**A look at densities of states near the Fermi level in crystals that contain cadmium**

Calculations with LDA, run in Quantum ESPRESSO 7.5, supplied the densities of states near the Fermi level of the 12 crystals that contain cadmium collected in the table below. All values refer to crystal structures that were relaxed beforehand with r2SCAN. The mean atomic mass listed in the table is not a result of the calculations. It follows directly from the chemical formula.

| crystal | DOS within 0.2 eV of the Fermi level (states/eV per atom) | mean atomic mass (u) |
|---|---|---|
| SrCd2Sb2 (P-3m1) | 0.03 | 111.2 |
| Mg2Cd2TeS3 (Pmmm) | 0.10 | 62.2 |
| KCdI3 (cubic perovskite) | 0.41 | 106.4 |
| Cd2AsI (P-6m2) | 0.25 | 106.7 |
| CdPt3 (Cu3Au type) | 1.00 | 174.4 |
| CdSnAsP (R3m) | 0.11 | 84.3 |
| Cd4PbSe2S3 (I4mm) | 0.13 | 91.1 |
| CdPtTeSe (P4/mmm) | 0.42 | 128.5 |
| Cd6Sb3As (R-3m) | 0.37 | 111.5 |
| Li2CdPb (P-6m2) | 0.46 | 83.4 |
| Cd2TeSe (P4/nmm) | 0.40 | 107.8 |
| CdPb2SeS2 (I4/mmm) | 0.03 | 111.7 |

No consistent relation between the density of states near the Fermi level and the mean atomic mass emerges from these values. A mean density of states near the Fermi level of 0.09 states/eV per atom for the 3 crystals that contain sulfur stands against 0.38 states/eV per atom for all the others.